For 8 crystals that contain magnesium, the band gap, bulk modulus and formation energy below were calculated with PBE using the unnamed plane-wave code.

| crystal | structure | band gap (eV) | bulk modulus (GPa) | formation energy (eV/atom) |
|---|---|---|---|---|
| Mg5Al3 | Amm2 | 0.0 | 48 | 0.013 |
| MgZn3 | P6_3/mmc | 0.0 | 60 | -0.057 |
| MgSnN2 | R3m | 0.0 | 113 | -0.199 |
| La4MgZn3 | Im-3m | 0.0 | 42 | -0.244 |
| Li4MgBi3 | I4/mmm | 0.0 | 31 | -0.334 |
| Mg5ZnSe6 | R3 | 2.3 | 46 | -1.161 |
| MgNi3O4 | Pm-3n | 0.0 | 194 | -1.237 |
| BaSr2MgGe2O8 | P-3m1 | 3.8 | 88 | -2.446 |

Of these crystals, MgNi3O4 has the highest bulk modulus, at 194 GPa, and Li4MgBi3 the lowest bulk modulus, at 31 GPa. Across these crystals, formation energy and bulk modulus vary without a clear connection.